Let's start with the table. It has 9 crystals of three elements, and the volume per atom and shear modulus for each come from calculations with PBE in VASP 6.6.1.

| crystal | structure | volume per atom (Å³) | shear modulus (GPa) |
|---|---|---|---|
| TiGeO3 | cubic perovskite | 11.7 | 82.77 |
| Sc5InN6 | R32 | 13.8 | 64.68 |
| Al5Ni2Cu3 | P4/mmm | 12.9 | 56.43 |
| Al3P2N | I-4m2 | 16.8 | 56.34 |
| GaAlP2 | P-4m2 | 20.9 | 49.02 |
| ZrHf3O8 | C222 | 14.3 | 46.97 |
| LaSeBr | Pnma | 28.1 | 17.04 |
| BaMgTe4 | P2_1/c | 36.5 | 9.95 |
| CuAg3O2 | R-3m | 17.2 | 2.95 |

Among these crystals, TiGeO3 has the highest shear modulus, 82.77 GPa, while CuAg3O2 has the lowest, 2.95 GPa. Now compare volume per atom with shear modulus: crystals with a larger volume per atom mostly have a lower shear modulus. Against the trend, LaSeBr has a larger volume per atom than CuAg3O2, 28.1 Å³ against 17.2 Å³, and a shear modulus that is higher, 17.04 GPa against 2.95 GPa.

With PBE, volumes usually come out slightly larger than measured ones, which makes the densities slightly too low.